**The density, mean nearest-neighbour distance and band gap of crystals that contain oxygen from calculation**

Collected below are the density, mean nearest-neighbour distance and band gap of 13 crystals that contain oxygen, obtained from PBE calculations carried out with CP2K 2026.2. Unlike the other columns, the mean atomic mass requires no calculation, since it is fixed by the formula.

```
crystal              density (g/cm³)  mean nearest-neighbour distance (Å)  mean atomic mass (u)  band gap (eV)
HfSiGe2N4O2 (P1)                 4.8                               1.7702                 43.99           2.80
Li4VInO6 (Cm)                    3.3                               1.8301                 24.13           2.51
LaMgScO4 (I4mm)                  5.1                               1.9915                 38.88           2.62
Ta2NbWO8 (P-1)                   9.1                               2.0070                 63.89           0.00
WSO2 (P4/mmm)                    6.0                               2.0168                 61.97           0.00
Ti3Bi4O12 (I4/mmm)               7.8                               2.0611                 61.66           1.47
NaGaO2 (P6_3/mmc)                4.0                               2.0726                 31.18           1.04
KLaTi2O6 (P4/mmm)                5.0                               2.1158                 36.97           1.74
Ba3ZrTi2O9 (P4/mmm)              5.9                               2.1936                 49.53           1.67
Zr3Hf3O2 (C2)                    9.8                               2.2568                105.14           0.00
Sr2SnPbO6 (P4/mmm)               6.5                               2.2613                 59.71           0.00
BaBiO3 (Fm-3m)                   7.4                               2.3808                 78.86           0.00
Sr2I2O (Ibam)                    4.5                               2.8097                 89.01           3.27
```

Broadly speaking, band gap and density move in opposite directions: the crystals whose band gap is larger mostly show a lower density. Counter to this trend, the band gap of LaMgScO4 (2.62 eV) is larger than that of NaGaO2 (1.04 eV), and yet the density of LaMgScO4 (5.1 g/cm³) is higher than that of NaGaO2 (4.0 g/cm³).

PBE usually gives volumes slightly larger than measured, and so densities slightly too low.